### Computed values for crystals of space group Pm-3: degree of spin polarisation near the Fermi level, maximum atomic spin moment and density of states near the Fermi level

Below are the degree of spin polarisation near the Fermi level, maximum atomic spin moment and density of states near the Fermi level of 7 crystals of space group Pm-3. None of these numbers comes from experiment. They were all calculated in GPAW 26.7.0 at the PBEsol level.

| crystal | degree of spin polarisation (%) | max. spin moment of an atom (μB) | DOS within 0.2 eV of the Fermi level (states/eV per atom) |
|---|---|---|---|
| V6NiSi | 6 | 0.14 | 1.69 |
| V6AlGe | 5 | 0.15 | 1.68 |
| V6GaGe | 10 | 0.17 | 1.62 |
| V6NiGe | 6 | 0.21 | 1.61 |
| CoAgMo6 | 21 | 0.79 | 1.15 |
| CoRhMo6 | 14 | 1.02 | 1.22 |
| CoPtMo6 | 21 | 1.05 | 1.14 |

For CoPtMo6 the maximum atomic spin moment is 1.05 μB. No crystal in the table goes above that. For V6NiSi it is 0.14 μB, and none goes below. Now compare maximum atomic spin moment and density of states near the Fermi level. Crystals with a larger maximum atomic spin moment mostly have a lower density of states near the Fermi level. This is a tendency, not a strict rule.

Not every pair follows the trend. For CoRhMo6 the maximum atomic spin moment is 1.02 μB and the density of states near the Fermi level is 1.22 states/eV per atom. For CoAgMo6 they are 0.79 μB and 1.15 states/eV per atom. So CoRhMo6 has the larger maximum atomic spin moment, but its density of states near the Fermi level is higher. Look at the 4 crystals that contain vanadium. On average their maximum atomic spin moment is 0.17 μB. For all the others it is 0.95 μB.